Below are the maximum atomic spin moment and defect formation energy of 10 chlorine vacancies, as calculated using PBEsol in GPAW 26.7.0.

| crystal | crystal structure | defect | max. spin moment of an atom (μB) | defect formation energy (eV) |
|---|---|---|---|---|
| LiCl | Immm | Cl vacancy, +1.6% biaxial strain in the (110) plane, cell of 31 atoms | 0.01 | 4.6 |
| MgCdCl4 | – | Cl vacancy (next to 1 Cd and 2 Mg), sheet, cell of 23 atoms | 0.18 | 3.7 |
| PbCl2 | Pnma | Cl vacancy (4-fold site), cell of 23 atoms | 0.11 | 3.1 |
| K2PdCl4 | P4/mmm | Cl vacancy, +0.75% biaxial strain in the (001) plane, cell of 27 atoms | 0.57 | 2.5 |
| Li6ZnCl8 | Fm-3m | Cl vacancy (6-fold site), cell of 29 atoms | 0.02 | 4.6 |
| Cs6BrCl5 | Cmmm | Cl vacancy (site 1 of 3), cell of 23 atoms | 0.01 | 4.4 |
| CdCl2 | – | Cl vacancy, sheet, cell of 35 atoms | 0.05 | 3.5 |
| BaCl2 | Pnma | Cl vacancy (3-fold site), cell of 23 atoms | 0.02 | 4.4 |
| Na2MnCl4 | Pbam | Cl vacancy (5-fold site), cell of 27 atoms | 4.17 | 3.8 |
| Cs2Ge2Br3Cl3 | Cm | Cl vacancy (1-fold site), cell of 29 atoms | 0.16 | 3.0 |

A higher defect formation energy tends to go with a smaller maximum atomic spin moment, although not in every case. The Cl vacancy in Na2MnCl4 and the Cl vacancy in PbCl2 are an exception: the defect formation energy of the Cl vacancy in Na2MnCl4 is higher (3.8 eV against 3.1 eV), but its maximum atomic spin moment of 4.17 μB is larger than that of the Cl vacancy in PbCl2 (0.11 μB). The defects are neutral, and their energies are for atoms exchanged with the pure elements.